**Table: density, birefringence and mean nearest-neighbour distance of crystals of three elements**

For 8 crystals of three elements, we calculated the density, birefringence and mean nearest-neighbour distance with r2SCAN+D3(BJ), using the unnamed code. The results are collected in the following table.

| crystal | density (g/cm³) | birefringence, extraordinary less ordinary index | mean nearest-neighbour distance (Å) |
|---|---|---|---|
| ZrSiO4 (I4_1/amd) | 4.67 | 0.0498 | 1.71 |
| Na7LiSe4 (P-43m) | 2.75 | 0.0000 | 2.85 |
| NbBO4 (I4_1/amd) | 5.26 | -0.0161 | 1.56 |
| YVO4 (I4_1/a) | 4.83 | -0.0919 | 1.82 |
| KMgF3 (cubic perovskite) | 3.21 | 0.0000 | 2.15 |
| KTaO3 (cubic perovskite) | 7.05 | 0.0000 | 2.16 |
| Zn3BeSe4 (P-43m) | 5.17 | 0.0000 | 2.32 |
| ThSiO4 (I4_1/amd) | 6.70 | 0.0560 | 1.76 |

Of all crystals here, YVO4 comes out with the lowest birefringence, -0.0919. At the other end is ThSiO4, with 0.0560. The density does not follow the birefringence in any clear way in this set.